**Minimum direct gap and ionisation energy of films that contain phosphorus: calculated values**

The following table gives calculated values of the minimum direct gap and ionisation energy for 9 films that contain phosphorus. All calculations were carried out with PBE+D3(BJ) in GPAW. All structures used here had first been relaxed with PBE.

\begin{tabular}{lrrrr}
\hline
crystal & crystal structure & film & minimum direct gap (eV) & ionisation energy (eV) \\
\hline
GaAlP2(11-20) & P3m1 & 3.9 Å & 2.2 & 5.888 \\
Al3As2P(11-20) & P3m1 & 6.0 Å & 0.5 & 5.413 \\
Ga2PN(11-20) & R3m & 7.1 Å & 1.1 & 5.334 \\
Al2PN(11-20) & P3m1 & 7.0 Å & 1.5 & 5.323 \\
GaIn2P3(100) & I-4m2 & 8.2 Å & 1.2 & 5.217 \\
InP(10-10) & wurtzite & 7.3 Å & 1.3 & 5.166 \\
Ga6As5P(010) & Cm & 6.1 Å & 0.8 & 5.109 \\
Al2Ga2BiSb2P(11-20) & – & 9 Å, P at the surface & 0.6 & 4.770 \\
LiZnP(110) & half-Heusler & 6.1 Å & 1.3 & 4.283 \\
\hline
\end{tabular}

The minimum direct gap and the ionisation energy did not show any clear connection here. Among the crystals of the table, GaAlP2(11-20) had the highest ionisation energy, at 5.888 eV, and LiZnP(110) the lowest, at 4.283 eV.